### Density and elastic constant C44 in crystals of space group P4/mmm

With PET-MAD-S 1.6 in UPET, we calculate the density and elastic constant C44 of 10 crystals of space group P4/mmm and list them below.

| crystal | density (g/cm³) | C44 (GPa) |
|---|---|---|
| Sc2InN3 | 5.8 | 143 |
| Y2Sc5GaN8 | 5.0 | 137 |
| Al3CuRu2 | 7.3 | 114 |
| HfTa3C4 | 14.0 | 97 |
| VZn2Al | 6.3 | 97 |
| Al2SbP | 4.3 | 33 |
| GaH2F | 3.3 | 29 |
| Li2ClF | 2.2 | 29 |
| InH2F | 3.8 | 9 |
| LaSc2S4Br | 3.1 | 7 |

Where the density is higher, the elastic constant C44 tends to be higher too. Compare HfTa3C4 and Sc2InN3. The density of HfTa3C4 is higher, 14.0 g/cm³ against 5.8 g/cm³, but its elastic constant C44 is lower: 97 GPa against 143 GPa. On average, the density is 3.1 g/cm³ for the 3 crystals that contain fluorine and 6.5 g/cm³ for the others.